The following table holds calculated elastic constant C11 and maximum zone-centre phonon frequency without LO shift for 14 crystals that contain carbon. The calculations used GFN1-xTB and were run in tblite 0.8.0.

| crystal | structure | C11 (GPa) | max. phonon at Γ, no LO shift (cm⁻¹) |
|---|---|---|---|
| NaCdC12 | P6/mmm | 650.4 | 1427.3 |
| Si3SnC4 | P3m1 | 394.9 | 856.4 |
| LiHgC12 | P6/mmm | 653.1 | 1427.2 |
| Si3Ge3SnC | P3m1 | 136.9 | 767.6 |
| SiC | P-6m2 | 375.6 | 834.9 |
| Si5PbC6 | P31m | 358.2 | 803.0 |
| HfTi3C3N | R3m | 408.8 | 605.2 |
| LiZnC12 | P6/mmm | 706.3 | 1431.4 |
| LiCdC12 | P6/mmm | 681.9 | 1425.9 |
| Si6SnC | R3m | 143.4 | 501.4 |
| TiSi3C4 | P3m1 | 355.8 | 780.0 |
| GeC | P3m1 | 317.6 | 679.1 |
| Si4PbC5 | I-4 | 318.1 | 742.5 |
| SiC | R-3m | 381.9 | 834.7 |

- As a tendency, the elastic constant C11 is higher in those crystals whose maximum zone-centre phonon frequency without LO shift is higher.
- Si5PbC6 and HfTi3C3N go against this tendency: Si5PbC6 has the higher maximum zone-centre phonon frequency without LO shift of the two (803.0 cm⁻¹ against 605.2 cm⁻¹), yet its elastic constant C11, 358.2 GPa, is lower than that of HfTi3C3N, 408.8 GPa.
- NaCdC12 and LiCdC12 form a second exception: NaCdC12 has the higher maximum zone-centre phonon frequency without LO shift (1427.3 cm⁻¹ against 1425.9 cm⁻¹), yet its elastic constant C11 is lower (650.4 GPa against 681.9 GPa).
- The series LiZnC12 706.3 GPa, LiCdC12 681.9 GPa, LiHgC12 653.1 GPa replaces one element by the next one down its group, and each replacement lowers the elastic constant C11.
- The mean elastic constant C11 is 680.4 GPa for the 3 crystals that contain lithium and 349.2 GPa for the others.
- With 706.3 GPa, LiZnC12 has the highest elastic constant C11 of all, while the elastic constant C11 of Si3Ge3SnC, 136.9 GPa, is the lowest in the table.